For 13 crystals of space group C2/m that contain oxygen, the band gaps below were computed with evGW@r2SCAN using VASP 6.6.1. The geometries come from an earlier relaxation with HSE06. The mean atomic mass is not a calculated result but follows from the formula.

```
crystal,mean atomic mass (u),band gap (eV)
Mg2SiGeO6,25,7.2
Li2LaAlO4,30,5.3
ScAlGa2O6,31,4.5
Y2ScAlO6,35,6.8
YSc2Cu3O6,39,4.2
ScAlIn2O6,40,3.7
Y2ScCu3O6,42,4.2
La2ScAlO6,45,6.5
LaAlCu2O4,45,2.9
LaAlAg2O4,56,3.2
Ta2O5,63,6.0
LaAlAu2O4,78,2.7
KTlO,86,2.5
```

At the extremes of band gap stand Mg2SiGeO6 with 7.2 eV and KTlO with 2.5 eV. Broadly, mean atomic mass and band gap run opposite, so a higher mean atomic mass usually means a smaller band gap. Compare Ta2O5 and ScAlIn2O6: the mean atomic mass is 63 u against 40 u, so higher for Ta2O5, but the band gap of Ta2O5, 6.0 eV, is larger than the 3.7 eV of ScAlIn2O6. La2ScAlO6 and YSc2Cu3O6 form one more exception, as La2ScAlO6 has the higher mean atomic mass of the two (45 u and 39 u) but a larger band gap (6.5 eV and 4.2 eV). For LaAlCu2O4 2.9 eV, LaAlAg2O4 3.2 eV, LaAlAu2O4 2.7 eV, where only one element changes down its group, the band gap follows no single direction.

Calculations of this kind leave open whether all these crystals can be made. Some are known only on paper.